Minimum optical phonon frequency, density of states near the Fermi level, volume per atom and density of crystals of three elements

Using r2SCAN+rVV10 as implemented in the unnamed plane-wave code, we computed the minimum optical phonon frequency, density of states near the Fermi level, volume per atom and density of 13 crystals of three elements, and the table shows them side by side.

| crystal | min. optical phonon at Γ (cm⁻¹) | DOS within 0.2 eV of the Fermi level (states/eV per atom) | volume per atom (Å³) | density (g/cm³) |
|---|---|---|---|---|
| Ba2Bi2Te5 (P-3m1) | −49 | 1.1 | 38.9 | 6.31 |
| Sr2Bi2Te5 (P-3m1) | −37 | 1.0 | 36.9 | 6.15 |
| MoSnTe4 (P-6m2) | 12 | 0.3 | 28.4 | 7.06 |
| NbMoTe4 (P-6m2) | 23 | 0.5 | 26.4 | 7.32 |
| NbWS4 (P-6m2) | 25 | 0.4 | 18.8 | 5.95 |
| Sc2GeTe4 (R3m) | 29 | 0.2 | 29.6 | 5.40 |
| NiCu2Bi (Heusler) | 80 | 0.4 | 14.9 | 11.02 |
| Ti3Te5Se (R3) | 89 | 0.4 | 26.6 | 5.97 |
| Ni2SeS (P-6m2) | 102 | 0.6 | 14.1 | 6.75 |
| TaCo2Ru (P4/mmm) | 147 | 0.9 | 12.6 | 13.21 |
| Al3NiPt (P3m1) | 155 | 0.2 | 14.7 | 7.57 |
| Ti2CS2 (I4/mmm) | 159 | 0.2 | 17.7 | 3.22 |
| AlNiCu2 (Heusler) | 182 | 0.4 | 11.6 | 7.63 |

The highest minimum optical phonon frequency in the table belongs to AlNiCu2, at 182 cm⁻¹, and the lowest minimum optical phonon frequency to Ba2Bi2Te5, at −49 cm⁻¹. Sorting the table by minimum optical phonon frequency reveals a broad trend: crystals with a higher minimum optical phonon frequency mostly have a smaller volume per atom. The rule does not hold for every pair. Ti2CS2 has a higher minimum optical phonon frequency than Ni2SeS (159 cm⁻¹ against 102 cm⁻¹), yet a larger volume per atom (17.7 Å³ against 14.1 Å³). In the table, negative phonon frequencies stand for imaginary ones. An imaginary frequency means the structure is not stable in this form.